### Calculated bulk modulus and mean nearest-neighbour distance for crystals with the fluorite structure

Calculations with PBEsol in CP2K 2026.2 gave the bulk modulus and mean nearest-neighbour distance of 11 crystals with the fluorite structure shown in the table.

```
crystal,bulk modulus (GPa),mean nearest-neighbour distance (Å)
MgF2,111.6,2.14
ZrO2,255.3,2.20
SnO2,180.2,2.24
CeO2,193.0,2.35
CaF2,85.3,2.35
HgF2,100.1,2.41
IrSn2,116.3,2.79
PtSn2,96.9,2.83
PdSn2,83.5,2.84
AuSn2,72.2,2.93
AgSn2,61.1,2.93
```

A higher bulk modulus mostly goes with a smaller mean nearest-neighbour distance. One exception: bulk modulus is 193.0 GPa for CeO2 and 111.6 GPa for MgF2, while mean nearest-neighbour distance is 2.35 Å for CeO2 and 2.14 Å for MgF2, so the mean nearest-neighbour distance of CeO2 is larger despite its higher bulk modulus.